# A table of crystals of space group P3m1 that contain oxygen and their densities

For a first look at crystals of space group P3m1 that contain oxygen, the table shows the densities of 11 of them, as calculated with PBEsol in the unnamed code. Unlike the other columns, the mean atomic mass is not calculated from the crystal structure but from the formula alone.

| crystal | mean atomic mass (u) | density (g/cm³) |
|---|---|---|
| TaMoCO | 76.23 | 11.825 |
| LaLuY2O6 | 58.77 | 7.103 |
| LaAgTeO | 97.59 | 6.452 |
| LaAgSeO | 85.44 | 6.210 |
| LaAgSO | 73.71 | 5.718 |
| Mg3Zn2HgO6 | 41.69 | 5.488 |
| AlGaCO | 31.18 | 4.366 |
| Mg4Zn3NiO8 | 30.00 | 4.239 |
| SiGe2SnO8 | 35.00 | 2.686 |
| Si2GeSnO8 | 31.29 | 2.549 |
| Si3SnO8 | 27.58 | 2.349 |

Crystals with a higher mean atomic mass mostly have a higher density as well. LaAgTeO and TaMoCO go against this. With 97.59 u, LaAgTeO has the higher mean atomic mass (for TaMoCO it is 76.23 u), but the density of LaAgTeO, 6.452 g/cm³, is lower than that of TaMoCO, 11.825 g/cm³. LaAgTeO has the heavier atoms but also the larger volume per atom, 25.1 Å³ compared with 10.7 Å³ for TaMoCO. The extra room explains why LaAgTeO ends up the less dense of the two. LaAgSeO and LaLuY2O6 are another exception: LaAgSeO has the higher mean atomic mass (85.44 u against 58.77 u), yet its density is lower than that of LaLuY2O6 (6.210 g/cm³ against 7.103 g/cm³). Each atom in LaAgSeO takes up 22.8 Å³, while each atom in LaLuY2O6 takes up 13.7 Å³. This difference in volume is why LaAgSeO is less dense, even with its heavier atoms. The 3 crystals that contain silicon have a mean density of 2.528 g/cm³. For the others, the mean is 6.425 g/cm³.